For 11 crystals that contain oxygen, the minimum direct gaps were computed at the PBE0 level with VASP. The table gives the results. Before these calculations, all structures were relaxed with a different method, PBE. The mean atomic mass is not a result of the calculations. It follows directly from the formula.

```
crystal                structure  minimum direct gap (eV)  mean atomic mass (u)
PbZrO3          cubic perovskite                     4.16                    69
KTaO3           cubic perovskite                     4.82                    54
SnO2                      rutile                     3.08                    50
MgCdSn2O6                     Cm                     3.42                    47
GaInO3                       R3c                     3.84                    47
Ca2TaAlO6                 P4/mmm                     4.32                    38
HfSi2O6                       C2                     7.71                    37
CdSi2SnO7                     C2                     5.28                    36
Li2Sc2SiGe3O12                P1                     6.55                    27
ZrSi2O6                     C222                     7.65                    27
Ti2CO6                      C222                     5.48                    23
```

The minimum direct gap is largest for HfSi2O6 at 7.71 eV and smallest for SnO2 at 3.08 eV. The table shows a tendency for the mean atomic mass to drop as the minimum direct gap rises. An exception appears between HfSi2O6 (minimum direct gap 7.71 eV, mean atomic mass 37 u) and Ti2CO6 (minimum direct gap 5.48 eV, mean atomic mass 23 u). The minimum direct gap is larger for HfSi2O6, but its mean atomic mass is higher. Crystals that contain silicon (4 in the table) reach a mean minimum direct gap of 6.80 eV, compared with 4.16 eV for the rest.